Change in volume per atom and distance to the site's neighbours of aluminium-doped crystals

For 19 aluminium-doped crystals, the change in volume per atom and distance to the site's neighbours were calculated with r2SCAN in the unnamed plane-wave code, and the table gathers the results.

```
crystal	crystal structure	defect	change in volume (%)	mean distance to neighbours (Å)
Cd5HgSe5S	R3	Al-doped, cell of 24 atoms	-0.54	2.4029
Cs2PtI6	Fm-3m	Al-doped, cell of 36 atoms	-0.57	2.7776
Si2Ge3Sn	P3m1	Al-doped, cell of 48 atoms	-1.04	2.4430
Si3Ge	P3m1	Al-doped, cell of 36 atoms	0.65	2.4371
ZnCdTe2	Cm	Al-doped, cell of 32 atoms	1.26	2.6742
Ga6Sb5As	Cm	Al-doped, cell of 36 atoms	0.00	2.6684
Zn3CdO4	Pm	Al-doped, −1.5% biaxial strain in the (001) plane, cell of 32 atoms	-0.08	1.7891
Si3Ge5Sn2	Imm2	Al-doped, cell of 30 atoms	0.72	2.4685
Zn2CdTe3	P6_3mc	Al-doped, cell of 36 atoms	1.14	2.7093
Zn4Hg3Te5Se2	R3m	Al-doped, cell of 42 atoms	1.39	2.6678
Si3As4	P31c	Al-doped, cell of 28 atoms	0.54	2.4542
SiGe7	Pmn2_1	Al-doped, cell of 32 atoms	0.70	2.4473
CdHg3Te4	Pmm2	Al-doped, cell of 32 atoms	-0.24	2.6654
Ti3VSi2Ge2	Pmmm	Al-doped, cell of 32 atoms	-0.36	2.7354
InP	rock salt	Al-doped, cell of 32 atoms	-1.30	2.5955
KHgAs	P6_3/mmc	Al-doped, cell of 24 atoms	-0.32	2.4627
Cd4Te3S	Pmm2	Al-doped, cell of 32 atoms	-0.17	2.6508
MnGaCo2	Heusler	Al-doped, cell of 32 atoms	-0.08	2.4522
Ba2IrO4	I4/mmm	Al-doped, cell of 35 atoms	-0.99	1.9716
```

Across the table, distances to the site's neighbours run from 1.7891 Å for Al-doped Zn3CdO4 to 2.7776 Å for Al-doped Cs2PtI6. Set against each other, the distances to the site's neighbours and changes in volume per atom of these crystals scatter without a clear pattern. Those that contain tellurium, 5 in all, reach a mean distance to the site's neighbours of 2.6735 Å, while the remaining crystals average 2.4361 Å. The distance to the site's neighbours of Al-doped ZnCdTe2 is 2.6742 Å, almost that of Al-doped Ga6Sb5As, 2.6684 Å. Their changes in volume per atom, 1.26 % and 0.00 %, are clearly apart.